Band gaps of crystals that contain sulfur

We calculated the band gaps of 10 crystals that contain sulfur with r2SCAN. The calculations were run in the unnamed plane-wave code. The results are in the table. The mean atomic mass follows from the formula alone. It is not a result of the calculations.

```
crystal  structure  band gap (eV)  mean atomic mass (u)
SbS4         I-42m           0.00                 50.00
Zr3S2          R32           0.00                 67.56
Te2S3        P-3m1           0.00                 70.28
Sn2S3        P-3m1           0.00                 66.72
Cd2S        P6/mmm           0.00                 85.63
NiS      NiAs type           0.74                 45.38
WSeS         P-3m1           1.21                 98.29
Cd2SeS        P3m1           1.22                 83.96
ZrS3        P2_1/m           1.49                 46.85
Rb2BaS2      P-3m1           2.68                 74.48
```

For these crystals, the mean atomic mass does not follow the band gap in any clear way.